**Calculated ionisation energy, electron affinity and minimum direct gap of films with (10-10) faces**

Here we summarize HSE06 calculations in the unnamed code of the ionisation energy, electron affinity and minimum direct gap for 8 films with (10-10) faces.

| crystal | crystal structure | film | ionisation energy (eV) | electron affinity (eV) | minimum direct gap (eV) |
|---|---|---|---|---|---|
| ZrGe2O6(10-10) | P-31m | 12.7 Å | 8.2 | 3.6 | 4.704 |
| K2Ge2Pb2O7(10-10) | P-3 | 15.0 Å | 5.6 | 1.8 | 3.814 |
| AlCuO2(10-10) | P6_3/mmc | 7.4 Å | 5.4 | 2.7 | 3.762 |
| AlAgO2(10-10) | P6_3/mmc | 7.5 Å | 5.8 | 3.4 | 3.634 |
| SrNiO3(10-10) | P6_3mc | 18.5 Å | 5.5 | 2.3 | 3.333 |
| CsIBr2(10-10) | R-3m | 11.1 Å | 6.6 | 3.6 | 3.002 |
| In2S3(10-10) | R-3c | 5.7 Å | 7.2 | 4.3 | 2.968 |
| Mg3N2(10-10) | P6_3/mmc | 12.0 Å | 3.9 | 2.6 | 1.260 |

On the whole, a higher ionisation energy goes with a larger electron affinity, but not in every case. The trend does not hold for K2Ge2Pb2O7(10-10) and AlCuO2(10-10). With 5.6 eV against 5.4 eV, K2Ge2Pb2O7(10-10) has the higher ionisation energy, and still its electron affinity, at 1.8 eV, is smaller than that of AlCuO2(10-10), at 2.7 eV. Crystals that contain oxygen, 5 in this table, average 2.8 eV in electron affinity, while the others average 3.5 eV.